The 6 crystals of space group P-6m2 that contain tin in the table are listed with their density, Fermi velocity and density of states near the Fermi level. These were obtained from calculations with PBE in SIESTA 5.4.2. The mean atomic mass is not a calculated result. It follows from the formula.

<table>
<tr><th>crystal</th><th>mean atomic mass (u)</th><th>density (g/cm³)</th><th>mean Fermi velocity (×10⁵ m/s)</th><th>DOS within 0.2 eV of the Fermi level (states/eV per atom)</th></tr>
<tr><td>AlSn3</td><td>96</td><td>6.1</td><td>10.724</td><td>0.5</td></tr>
<tr><td>Cu2AgSn</td><td>88</td><td>8.0</td><td>8.830</td><td>0.4</td></tr>
<tr><td>AgPd2Sn</td><td>110</td><td>9.0</td><td>6.768</td><td>0.4</td></tr>
<tr><td>CuPd2Sn</td><td>99</td><td>8.8</td><td>6.473</td><td>0.4</td></tr>
<tr><td>ZnSnO2</td><td>54</td><td>5.6</td><td>5.220</td><td>0.2</td></tr>
<tr><td>BaPtSn</td><td>150</td><td>8.2</td><td>4.506</td><td>0.8</td></tr>
</table>

Crystals with a higher mean atomic mass mostly have a higher density as well. AlSn3 and Cu2AgSn run against this tendency. AlSn3 has the higher mean atomic mass, 96 u against 88 u, but its density, 6.1 g/cm³, is lower than the 8.0 g/cm³ of Cu2AgSn. The lower density of AlSn3 comes from the room its atoms occupy (26.023 Å³ per atom, against 18.449 Å³ for Cu2AgSn). Its mean atomic mass is higher, but density is mean atomic mass divided by volume per atom, and here the volume ratio is the greater. The density ranges from 5.6 g/cm³ for ZnSnO2 to 9.0 g/cm³ for AgPd2Sn.